Calculations with PBEsol, carried out in Quantum ESPRESSO, provide the minimum direct gap and electron affinity of the 14 films with (110) faces that contain chlorine listed in the table below.

| crystal | crystal structure | film | minimum direct gap (eV) | electron affinity (eV) |
|---|---|---|---|---|
| Li3Al3Cl2F10(110) | – | 9 Å, Cl at the surface | 5.265 | 2.897 |
| RbK2Cl3(110) | I4/mmm | 6.3 Å | 4.893 | 1.244 |
| NaLiCl2(110) | – | 7 Å, Na at the surface | 4.563 | 1.451 |
| NaCl(110) | rock salt | 11.9 Å | 4.361 | 1.903 |
| Cs5Br2Cl3(110) | – | 14 Å, Br at the surface | 4.117 | 1.166 |
| Cs5Cl3F2(110) | – | 14 Å, F at the surface | 3.679 | 0.715 |
| Na3Li3I2Cl4(110) | P2/m | 10.4 Å | 3.296 | 2.543 |
| Mg3ClF5(110) | – | 10 Å, Cl at the surface | 2.757 | 3.697 |
| LiAgCl2(110) | – | 7 Å, Ag at the surface | 2.303 | 4.111 |
| Cs2TiBr2Cl4(110) | Imm2 | 6.0 Å | 1.937 | 4.357 |
| K2PtCl6(110) | Fm-3m | 10.3 Å | 1.785 | 5.113 |
| LiCuCl2(110) | – | 7 Å, Cu at the surface | 1.462 | 3.989 |
| AgCl(110) | rock salt | 15.4 Å | 0.845 | 4.707 |
| Cu2Ag3Cl5(110) | – | 10 Å, Cu at the surface | 0.576 | 5.327 |

As a general tendency, rather than a rule, the crystals with a larger minimum direct gap are those with a smaller electron affinity. Li3Al3Cl2F10(110) departs from this tendency: its minimum direct gap is larger than that of Cs5Cl3F2(110) (5.265 eV against 3.679 eV), yet its electron affinity is larger (2.897 eV against 0.715 eV). Averaged over the 3 crystals that contain silver, the electron affinity is 4.715 eV. For the others, the mean is 2.643 eV.